Films with (110) faces: density of states near the Fermi level and surface energy

Calculations with LDA in FLEUR MaX-R8.1 give the density of states near the Fermi level and surface energy of 7 films with (110) faces, collected in the table below.

| crystal | crystal structure | film | DOS within 0.2 eV of the Fermi level (states/eV per atom) | surface energy (J/m²) |
|---|---|---|---|---|
| ZrHfC2(110) | P4/mmm | 11.5 Å | 0.193 | 2.04 |
| ScSb(110) | rock salt | 10.2 Å | 0.378 | 1.31 |
| RuSi(110) | CsCl type | 6.1 Å | 0.531 | 2.08 |
| TaMo4(110) | I4/m | 9.9 Å | 0.671 | 3.59 |
| MnCrGe2(110) | Heusler | 4.1 Å | 0.832 | 1.25 |
| Ru(110) | fcc | 13.2 Å | 1.135 | 3.45 |
| CeTe(110) | CsCl type | 10.6 Å | 4.182 | 0.77 |

In this table, density of states near the Fermi level and surface energy show no clear relation to each other. Looking at surface energy alone, TaMo4(110) leads with 3.59 J/m², and CeTe(110) trails with 0.77 J/m².